Table of product of resistivity and mean free path and bulk modulus for crystals of space group P4mm

We consider 12 crystals of space group P4mm. For each of them, product of resistivity and mean free path and bulk modulus were calculated with PBEsol, using the unnamed plane-wave code.

```
crystal     resistivity × mean free path (×10⁻¹⁶ Ω m²)  bulk modulus (GPa)
TaAlCoIr                                          9.04              242.61
VIrRuGe                                           7.38              259.53
NbCuPtRu                                         26.38              245.09
NbAlPtRu                                          8.90              227.40
AlCoCu2                                          11.63              172.68
TiAlCoRh                                         14.60              202.14
Cu2AgPt                                           9.06              176.41
ZrAlCuAg                                         10.25              123.74
Zr2Ti2SiGe                                       15.71              121.58
TiAlNiAg                                          8.05              136.14
TaAlCuAg                                         14.69              156.19
TiNbPtRu                                         18.34              233.68
```

Now we compare the bulk modulus with the product of resistivity and mean free path. In this table, no clear relation between them can be seen. Compare TaAlCoIr and NbCuPtRu. Their bulk moduli are nearly equal, 242.61 GPa and 245.09 GPa. Their products of resistivity and mean free path differ clearly, 9.04 ×10⁻¹⁶ Ω m² against 26.38 ×10⁻¹⁶ Ω m².